### Computed volume per atom and density of crystals of space group R-3

Using Quantum ESPRESSO with WC, the volume per atom and density were calculated for 8 crystals of space group R-3, and the table below presents them side by side.

| crystal | volume per atom (Å³) | density (g/cm³) |
|---|---|---|
| TaNbAg2O6 | 12.0 | 8.11 |
| La2AlInO6 | 12.4 | 6.93 |
| La2ScAlO6 | 11.9 | 6.20 |
| AlInO3 | 10.6 | 5.97 |
| Na2TaNbO6 | 11.9 | 5.79 |
| ScInO3 | 12.1 | 5.69 |
| Li2MoGeO6 | 9.5 | 4.84 |
| Si | 17.9 | 2.60 |

No clear trend emerges when the volume per atom is set against the density for the crystals listed here. Density follows directly from two quantities: the mean atomic mass and the volume per atom. Dividing the first, in u, by the second, in Å³, and multiplying by 1.6605 yields the density in g/cm³. The density ranges from 2.60 g/cm³ for Si up to 8.11 g/cm³ for TaNbAg2O6, so these two crystals mark the lowest and the highest density in the table.